Results for crystals that contain cobalt: Debye temperature, mean nearest-neighbour distance and Young's modulus

The table lists 13 crystals that contain cobalt with their Debye temperature, mean nearest-neighbour distance and Young's modulus, all calculated with PBEsol in Quantum ESPRESSO 7.5.

```
crystal       structure  elastic Debye temperature (K)  mean nearest-neighbour distance (Å)  Young's modulus (GPa)
CoBi          NiAs type                          278.2                                2.638                    153
NbCoSb     half-Heusler                          355.9                                2.555                    178
NaLiCo2O4          R-3m                          680.1                                1.989                    228
YCo2B2           I4/mmm                          610.4                                2.157                    278
Co3IrSi4             R3                          516.4                                2.324                    281
CoSi               C2/m                          613.9                                2.303                    290
Al3Co2Rh          P-3m1                          587.8                                2.456                    290
Co4Si3Ge             R3                          588.2                                2.312                    296
V3Co              Pm-3n                          587.0                                2.361                    307
CoSi              P2_13                          651.9                                2.296                    325
CoB           CsCl type                          728.2                                2.126                    375
NbCo2Rh          P4/mmm                          543.3                                2.596                    382
NbCo2Ir          P4/mmm                          498.8                                2.609                    412
```

Of the crystals in the table, CoB has the highest Debye temperature, 728.2 K, and CoBi the lowest, 278.2 K. Sorting by Debye temperature roughly sorts by mean nearest-neighbour distance as well, but in the opposite direction.

Compare Al3Co2Rh and Co3IrSi4: the Debye temperature is 587.8 K for Al3Co2Rh and 516.4 K for Co3IrSi4, while the mean nearest-neighbour distance is 2.456 Å and 2.324 Å. So here the higher Debye temperature goes with the larger mean nearest-neighbour distance. Averaged over the 3 crystals that contain niobium, the Debye temperature is 466.0 K. Over the rest it is 584.2 K.